Calculations with LDA in GPAW 26.7.0 gave the effective hole mass, electron affinity and band gap of 9 sheets that contain selenium shown in the table. Before the property calculations, each structure was relaxed with r2SCAN+D3(BJ).

| crystal | form | hole mass (mₑ) | electron affinity (eV) | band gap (eV) |
|---|---|---|---|---|
| ZrHf4Se10 | 2 layers | 0.158 | 5.4 | 0.359 |
| AlSe | 3 layers | 1.096 | 3.9 | 1.241 |
| MoSe2 | 2 layers | 1.464 | 4.2 | 1.165 |
| ZrSeS | single layer | 0.201 | 5.4 | 0.678 |
| Zr2Se3S | 2 layers | 0.165 | 5.6 | 0.337 |
| Hf3Se5S | single layer | 0.178 | 5.2 | 0.622 |
| WMoSe4 | single layer | 0.528 | 4.0 | 1.479 |
| Hf3SeS5 | 3 layers | 0.224 | 5.5 | 0.868 |
| HfSe2 | single layer | 0.153 | 5.2 | 0.469 |

The largest value of electron affinity belongs to Zr2Se3S (5.6 eV), the smallest to AlSe (3.9 eV). The data show a general tendency for band gap to fall as electron affinity rises. One exception: electron affinity is 5.5 eV for Hf3SeS5 and 5.2 eV for HfSe2, while band gap is 0.868 eV for Hf3SeS5 and 0.469 eV for HfSe2, so the band gap of Hf3SeS5 is larger despite its larger electron affinity. The 4 crystals that contain sulfur have a mean electron affinity of 5.4 eV. For the others, the mean is 4.5 eV.